Each of the 11 point defects in crystals that contain niobium below appears with its change in volume per atom and distance to the site's neighbours. The values come from calculations with PET-OMAD-S in UPET 0.3.1.

```
crystal      crystal structure                                                                defect  change in volume (%)  mean distance to neighbours (Å)
TaNbP2                    Pmm2                                            Bi-doped, cell of 32 atoms                   3.3                             2.71
TaNbC                       Cm                                                               11.1% P                   3.3                             2.34
TiNb3N4                   Imm2                                            Hf-doped, cell of 32 atoms                   1.3                             2.23
Nb2AlC                P6_3/mmc                                            Cd-doped, cell of 32 atoms                   0.9                             3.00
Nb2AsC                P6_3/mmc                                                                 25% B                   0.9                             2.26
NbMo3C2N2                 P3m1                                             B-doped, cell of 32 atoms                   0.6                             2.21
TiNbAlC                  P-6m2  In-doped, +0.5% biaxial strain in the (0001) plane, cell of 32 atoms                   0.5                             2.98
TaNbN2                     P-6                                             C-doped, cell of 36 atoms                   0.3                             2.14
TaNbSi4                     P2                                             W-doped, cell of 36 atoms                  -0.7                             2.67
Nb                         bcc                                                              3.12% Mn                  -1.3                             2.73
Ti3Nb3Al2C4               P3m1                                                                 25% N                  -1.3                             2.16
```

Of all entries, Cd-doped Nb2AlC shows the largest distance to the site's neighbours (3.00 Å), while C-doped TaNbN2 shows the smallest (2.14 Å). In this set, the distance to the site's neighbours does not follow the change in volume per atom in any recognizable way. A mean distance to the site's neighbours of 2.19 Å characterizes the 3 crystals that contain nitrogen, while the remaining crystals average 2.61 Å.